This section reports densities of states near the Fermi level of 10 crystals that contain bismuth, computed with PBEsol in GPAW. Mean atomic masses follow from the formula of each crystal and are not results of the calculations.

| crystal | mean atomic mass (u) | DOS within 0.2 eV of the Fermi level (states/eV per atom) |
|---|---|---|
| TiAlBi2O6 (R3) | 58.9 | 0.3 |
| BiSbTe4 (C2/m) | 140.2 | 0.6 |
| InCu4Bi (P-6m2) | 96.3 | 0.3 |
| SrLaBi (Imm2) | 145.2 | 1.1 |
| BiSbSe4 (P-6m2) | 107.8 | 0.6 |
| SrBi (Cmcm) | 148.3 | 0.7 |
| Ca2HfMnBi4 (P-4m2) | 143.7 | 0.5 |
| Ba2VBiN4 (P4mm) | 73.8 | 0.2 |
| BiFeO3 (R3m) | 62.6 | 0.6 |
| VBiTe4 (P2/m) | 128.4 | 0.6 |

At the upper end of the density of states near the Fermi level range is SrLaBi with 1.1 states/eV per atom. At the lower end is Ba2VBiN4 with 0.2 states/eV per atom. The mean atomic mass and the density of states near the Fermi level broadly rise together: a higher mean atomic mass usually comes with a higher density of states near the Fermi level. A counterexample is Ca2HfMnBi4 against BiSbSe4: its mean atomic mass is higher (143.7 u against 107.8 u), but its density of states near the Fermi level of 0.5 states/eV per atom is lower than the 0.6 states/eV per atom of BiSbSe4. SrLaBi (mean atomic mass 145.2 u) and Ca2HfMnBi4 (mean atomic mass 143.7 u) are nearly matched in mean atomic mass. Their densities of states near the Fermi level, 1.1 states/eV per atom and 0.5 states/eV per atom, are not.